## Calculated minimum direct gaps of crystals that contain selenium

GLLB-SC calculations performed in GPAW 26.7.0 provide the minimum direct gaps of the 9 crystals that contain selenium collected here. Prior to these calculations, all structures were relaxed with PBE+D3(BJ). The mean atomic mass is not a result of the calculations but follows directly from the chemical formula.

| crystal | structure | minimum direct gap (eV) | mean atomic mass (u) |
|---|---|---|---|
| ScSb3Te5Se | Cm | 0.9 | 113 |
| ZrHf3Se7S | Cm | 0.9 | 101 |
| W3MoTe3Se5 | Pm | 1.1 | 119 |
| W4TeSe7 | Cm | 1.5 | 118 |
| W2Se3S | P2_1/m | 1.5 | 106 |
| Sn2SeS3 | Pm | 1.6 | 69 |
| ZrHfSeS3 | Pm | 1.6 | 74 |
| Mo2SeS3 | Pmn2_1 | 1.7 | 61 |
| Hf2SeS3 | P3m1 | 2.2 | 89 |

A higher mean atomic mass is, for most entries, accompanied by a smaller minimum direct gap. Compared with ZrHf3Se7S, W4TeSe7 combines a higher mean atomic mass (118 u versus 101 u) with a larger minimum direct gap (1.5 eV versus 0.9 eV), contrary to the tendency stated above. Hf2SeS3 and Sn2SeS3 form another such case. With 89 u, Hf2SeS3 has a higher mean atomic mass than Sn2SeS3 with 69 u, but its minimum direct gap is larger, at 2.2 eV against 1.6 eV. The mean minimum direct gap is 1.6 eV for the 6 crystals that contain sulfur and 1.2 eV for all other crystals in the table.